This page collects calculated mean nearest-neighbour distance and density for 8 crystals of two elements. The calculations were carried out in the unnamed plane-wave code at the r2SCANh level. Mean atomic masses are taken from the formulas and are not results of the calculations.

| crystal | mean nearest-neighbour distance (Å) | mean atomic mass (u) | density (g/cm³) |
|---|---|---|---|
| Gd2O3 (R-3c) | 2.28 | 72.5 | 7.88 |
| SiC (P3m1) | 1.88 | 20.0 | 3.24 |
| Ga2O3 (R-3c) | 1.92 | 37.5 | 6.52 |
| Sc2O3 (C2/m) | 2.03 | 27.6 | 3.83 |
| NiO (R-3m) | 2.08 | 37.3 | 6.88 |
| SiSn (P3m1) | 2.60 | 73.4 | 4.51 |
| Sc2Se3 (C2/m) | 2.64 | 65.4 | 4.47 |
| InTe (I4/mcm) | 3.02 | 121.2 | 6.05 |

When the crystals are compared by mean atomic mass, those with the higher values are mostly found to have a larger mean nearest-neighbour distance too. An exception is found for Gd2O3 and Sc2Se3: the mean atomic mass of Gd2O3 is higher (72.5 u against 65.4 u), yet its mean nearest-neighbour distance is smaller (2.28 Å against 2.64 Å). The largest mean nearest-neighbour distance in the table is found for InTe (3.02 Å), the smallest for SiC (1.88 Å).